### Mean nearest-neighbour distance and work function across films that contain copper

For 7 films that contain copper we now have mean nearest-neighbour distance and work function, calculated at the PBE level in VASP. They are all in the table.

```
crystal        crystal structure                     film  mean nearest-neighbour distance (Å)  work function (eV)
CuRhO2(10-10)               R-3m                    4.5 Å                                1.858                 5.6
CuSe2(100)                  Pnnm                   12.7 Å                                2.409                 5.0
AlCo2Cu2(001)             I4/mmm                   21.9 Å                                2.461                 4.5
Cu2Pd3(001)                    –  10 Å, Cu at the surface                                2.635                 4.5
Al7Cu(11-20)                R-3m                    5.7 Å                                2.674                 4.2
CuAuSn8(010)                C222                   17.6 Å                                2.797                 4.0
In3Cu2(0001)                   –  14 Å, Cu at the surface                                2.821                 4.1
```

Of all crystals in the table, In3Cu2(0001) has the largest mean nearest-neighbour distance (2.821 Å) and CuRhO2(10-10) the smallest mean nearest-neighbour distance (1.858 Å). Roughly speaking, work function runs against mean nearest-neighbour distance: a larger mean nearest-neighbour distance mostly goes with a smaller work function. Compare In3Cu2(0001) with CuAuSn8(010): mean nearest-neighbour distance is 2.821 Å and 2.797 Å, work function is 4.1 eV and 4.0 eV. So In3Cu2(0001) has the larger mean nearest-neighbour distance but the larger work function.